**Results for films with (110) faces, minimum direct gap, ionisation energy and electron affinity**

For 7 films with (110) faces, I calculated minimum direct gap, ionisation energy and electron affinity with RPBE in SIESTA 5.4.2, and the table collects them. Structures came from an earlier relaxation with PBE.

<table>
<tr><th>crystal</th><th>crystal structure</th><th>film</th><th>minimum direct gap (eV)</th><th>ionisation energy (eV)</th><th>electron affinity (eV)</th></tr>
<tr><td>GaInN2(110)</td><td>I-42d</td><td>6.8 Å</td><td>1.18</td><td>5.10</td><td>4.190</td></tr>
<tr><td>LiCuO(110)</td><td>I4/mmm</td><td>18.1 Å</td><td>1.69</td><td>3.82</td><td>2.212</td></tr>
<tr><td>AlCuSe2(110)</td><td>I-42d</td><td>8.0 Å</td><td>1.70</td><td>5.13</td><td>3.648</td></tr>
<tr><td>GeSn(110)</td><td>zinc blende</td><td>4.4 Å, H-capped</td><td>1.89</td><td>4.85</td><td>3.214</td></tr>
<tr><td>GaCuSe2(110)</td><td>I-42d</td><td>4.0 Å</td><td>2.05</td><td>5.48</td><td>3.456</td></tr>
<tr><td>Si2N2O(110)</td><td>Cmc2_1</td><td>14.2 Å</td><td>3.79</td><td>6.58</td><td>2.893</td></tr>
<tr><td>ZrSiO4(110)</td><td>I4_1/amd</td><td>4.7 Å</td><td>3.92</td><td>7.58</td><td>3.746</td></tr>
</table>

Of all entries, ZrSiO4(110) shows the largest minimum direct gap, 3.92 eV, and GaInN2(110) the smallest, 1.18 eV. Mostly, the crystals with a larger minimum direct gap also show a higher ionisation energy. LiCuO(110) goes against this: its minimum direct gap is larger than that of GaInN2(110) (1.69 eV against 1.18 eV), yet its ionisation energy is lower, 3.82 eV against 5.10 eV.